This table contains 12 crystals that contain cobalt. Their Fermi velocity and density of states near the Fermi level were computed with PW91 in FLEUR. The geometries were taken from an earlier relaxation with PBEsol. No calculation is involved in the mean atomic mass, which is given by the formula of each crystal.

```
crystal,mean Fermi velocity (×10⁵ m/s),mean atomic mass (u),DOS within 0.2 eV of the Fermi level (states/eV per atom)
MnFeCo (Fmm2),2.431,56.57,1.54
HfCoSi (half-Heusler),1.750,88.50,1.40
AlCo2Ag (Heusler),2.168,63.18,1.25
CoMo (WC type),3.631,77.44,1.09
CoCu3 (Cu3Au type),2.302,62.39,1.00
NbGaCo2 (P4/mmm),3.923,70.12,0.71
CoGe (zinc blende),5.028,65.78,0.62
ZnCo2Sn (P4/mmm),2.955,75.49,0.59
TiZn2Co (Heusler),3.553,59.39,0.55
CoSi (NiAs type),5.443,43.51,0.49
CoSi2 (fluorite),7.551,38.37,0.34
MnCo2Ge (Heusler),5.150,61.36,0.31
```

The Fermi velocity ranges from 1.750 ×10⁵ m/s for HfCoSi to 7.551 ×10⁵ m/s for CoSi2. In most cases, the density of states near the Fermi level is lower where the Fermi velocity is higher. One departure is seen for MnFeCo, whose Fermi velocity of 2.431 ×10⁵ m/s is higher than the 2.168 ×10⁵ m/s of AlCo2Ag, while its density of states near the Fermi level of 1.54 states/eV per atom is higher than the 1.25 states/eV per atom of AlCo2Ag.